Defect formation energy and maximum atomic spin moment of point defects in crystals that contain strontium, calculated values

I calculated the defect formation energy and maximum atomic spin moment of 6 point defects in crystals that contain strontium with LDA in Quantum ESPRESSO. The results are in the table.

| crystal | crystal structure | defect | defect formation energy (eV) | max. spin moment of an atom (μB) |
|---|---|---|---|---|
| BaSrTi2O6 | Cm | Ti vacancy (site 1 of 2), cell of 29 atoms | 15.653 | 0.6 |
| Sr2CaF6 | P-3m1 | Cu interstitial, cell of 37 atoms | 4.987 | 0.3 |
| SrF2 | fluorite | Sr vacancy, cell of 23 atoms | 2.200 | 0.2 |
| Sr2FeCoO6 | Fm-3m | Sr vacancy, cell of 39 atoms | 8.734 | 2.3 |
| Sr2TiMnO6 | I4/m | Mn-on-Ti antisite, cell of 40 atoms | 5.293 | 2.3 |
| Ba2Sr2RuMoO8 | Amm2 | Ba vacancy (site 2 of 2), cell of 27 atoms | 5.132 | 0.6 |

As a tendency, a higher defect formation energy goes with a larger maximum atomic spin moment. Not every pair follows the tendency. The Ti vacancy in BaSrTi2O6 has a higher defect formation energy than the Mn-on-Ti antisite in Sr2TiMnO6 (15.653 eV against 5.293 eV), yet its maximum atomic spin moment of 0.6 μB is smaller than the 2.3 μB of the Mn-on-Ti antisite in Sr2TiMnO6.

All defects here are neutral. Their energies refer to atoms exchanged with the pure elements.